### Data brief: Young's modulus, longitudinal speed of sound and elastic constant C12 of crystals that contain oxygen

This brief covers 10 crystals that contain oxygen. Their Young's modulus, longitudinal speed of sound and elastic constant C12 were calculated with PBEsol, run in the unnamed code. The mean atomic mass is not a calculated result but follows from the formula.

| crystal | structure | mean atomic mass (u) | Young's modulus (GPa) | longitudinal speed of sound (km/s) | C12 (GPa) |
|---|---|---|---|---|---|
| ScGaO3 | R3c | 32.54 | 205 | 7.553 | 171.7 |
| HfO2 | Pa-3 | 70.16 | 275 | 6.163 | 171.1 |
| NbVCO | P3m1 | 42.96 | 339 | 7.826 | 149.0 |
| Lu3GaO6 | R-3 | 69.06 | 182 | 5.357 | 109.9 |
| TlHO2 | Pa-3 | 59.35 | 115 | 4.531 | 109.5 |
| Mg2ZnCdO4 | P3m1 | 36.30 | 94 | 5.915 | 93.5 |
| CuO | P4_2/mmc | 39.77 | 69 | 5.634 | 88.8 |
| Zn3CdO4 | P-4m2 | 46.57 | 86 | 5.366 | 82.0 |
| Ca3NbO4 | Pm-3m | 34.64 | 224 | 7.596 | 71.7 |
| K2ZrRuO6 | Fm-3m | 36.65 | 251 | 7.944 | 69.5 |

Values of Young's modulus range from 69 GPa for CuO to 339 GPa for NbVCO. The Young's modulus and the longitudinal speed of sound broadly move together: crystals with a higher Young's modulus generally have a higher longitudinal speed of sound. TlHO2 and CuO run against this: TlHO2 has the higher Young's modulus (115 GPa against 69 GPa), yet its longitudinal speed of sound is lower, 4.531 km/s against 5.634 km/s.